**Worked example with crystals that contain cerium and their density and mean nearest-neighbour distance**

For this exercise we took 8 crystals that contain cerium and calculated their density and mean nearest-neighbour distance with PBEsol, using VASP 6.6.1. The results are in the table. We did not calculate the mean atomic mass. It came straight from the formula of each crystal.

```
crystal     structure  density (g/cm³)  mean atomic mass (u)  mean nearest-neighbour distance (Å)
LaCeOs4         F-43m           15.768                 173.3                               2.8376
CeCdPd          P-62m            9.133                 119.6                               2.8688
CeNi2As2       I4/mmm            8.434                  81.5                               2.4893
CeNiSn       P6_3/mmc            8.335                 105.8                               2.7637
Ce2AlRuO6      P4/mmm            7.502                  50.4                               2.0427
Ba2CeCu3O7       Pmmm            6.888                  55.2                               2.0932
CeWPb2S6       P4/mmm            6.177                  93.1                               2.5604
CeAsO4         I4_1/a            6.073                  46.5                               1.8473
```

The mean nearest-neighbour distance was largest for CeCdPd at 2.8688 Å and smallest for CeAsO4 at 1.8473 Å. As a rule, a higher mean atomic mass went along with a larger mean nearest-neighbour distance in this table. The rule was a tendency, and it had exceptions. The trend breaks for LaCeOs4 and CeCdPd. Although the mean atomic mass of LaCeOs4 is higher (173.3 u, compared with 119.6 u for CeCdPd), the mean nearest-neighbour distance of LaCeOs4 is smaller (2.8376 Å, compared with 2.8688 Å).